**Calculated mean nearest-neighbour distance and density of crystals that contain sulfur**

The following table holds results for 15 crystals that contain sulfur, namely their mean nearest-neighbour distance and density. These were computed with PBEsol in VASP. No calculation is involved in the mean atomic mass, which is obtained from the formula.

```
crystal              mean nearest-neighbour distance (Å)  mean atomic mass (u)  density (g/cm³)
GaAgSO (Pmm2)                                     2.1013                  56.4              5.5
Zn4S3O (P-43m)                                    2.1397                  46.7              4.5
CuSbS2 (Pnma)                                     2.3211                  62.4              5.2
NbCrS4 (Cmmm)                                     2.3262                  45.5              4.1
MgZnS2 (I-42d)                                    2.3575                  38.5              3.1
Zn6HgPbS8 (P3m1)                                  2.3817                  66.0              5.1
CuS (NiAs type)                                   2.4287                  47.8              5.6
Zr3S (R-3c)                                       2.4517                  76.4              6.0
Ga2Cu2SeS3 (I4/mmm)                               2.4546                  55.2              5.7
MgCd2HgSe2S2 (Pm)                                 2.5208                  84.0              5.3
BaCu2S2 (I4/mmm)                                  2.5345                  65.7              6.0
Hg2Pb4SeS5 (P3m1)                                 2.6988                 122.4              6.4
Pb5SeS4 (I-4m2)                                   2.8428                 124.3              5.8
RbAgS (P4/nmm)                                    2.8732                  75.1              5.1
Pb2TeS (C2)                                       3.0009                 143.5              8.1
```

- At 8.1 g/cm³, the density of Pb2TeS is the highest in this set, while MgZnS2 has the lowest density, 3.1 g/cm³.
- The mean atomic mass mostly follows the density, so that a higher density tends to come with a higher mean atomic mass.
- This does not hold for Ga2Cu2SeS3 and RbAgS. Although Ga2Cu2SeS3 has the higher density of the two (5.7 g/cm³ against 5.1 g/cm³), its mean atomic mass is lower, at 55.2 u against 75.1 u.
- Density depends on the mean atomic mass and the volume per atom, and for RbAgS the second of these decides the outcome. Each atom occupies 24.503 Å³, compared with 16.012 Å³ in Ga2Cu2SeS3, which makes RbAgS the less dense crystal despite its heavier atoms.
- For Ga2Cu2SeS3 the density is 5.7 g/cm³, and for Pb5SeS4 it is 5.8 g/cm³, which is almost the same. The mean atomic mass, on the other hand, is 55.2 u for Ga2Cu2SeS3 and 124.3 u for Pb5SeS4.